# Comparing crystals of space group P-43m by volume per atom and density

In this example, the unnamed code and PBE were used to calculate the volume per atom and density for 10 crystals of space group P-43m, and the results are collected in the table below. The mean atomic mass in the table is not a calculated result. It follows directly from the chemical formula.

| crystal | volume per atom (Å³) | density (g/cm³) | mean atomic mass (u) |
|---|---|---|---|
| Sn4H | 23.78 | 6.65 | 95.17 |
| Si4BN3 | 10.39 | 3.30 | 20.65 |
| Ga4Bi3N | 26.83 | 7.12 | 114.98 |
| In4SbAs3 | 31.29 | 5.34 | 100.73 |
| Mo4N | 14.92 | 8.86 | 79.56 |
| CdHg3S4 | 26.64 | 6.56 | 105.30 |
| ScIn4 | 31.95 | 5.24 | 100.85 |
| In4Sb3As | 34.74 | 5.37 | 112.44 |
| Hf3TiO8 | 10.98 | 8.96 | 59.28 |
| Hf5F | 24.57 | 10.27 | 151.91 |

Next, compare volume per atom and mean atomic mass. In this table, a larger volume per atom usually goes along with a higher mean atomic mass. Exceptions do occur, such as ScIn4 compared with Hf5F. With 31.95 Å³ against 24.57 Å³, ScIn4 has the larger volume per atom, but its mean atomic mass (100.85 u) is lower than that of Hf5F (151.91 u). For a further exception, take In4SbAs3 and CdHg3S4. You would expect In4SbAs3, with the larger volume per atom of 31.29 Å³ against 26.64 Å³, to follow the trend. Its mean atomic mass, however, is lower: 100.73 u for In4SbAs3 compared with 105.30 u for CdHg3S4. A quick scan shows that the volume per atom ranges from 10.39 Å³ for Si4BN3 up to 34.74 Å³ for In4Sb3As.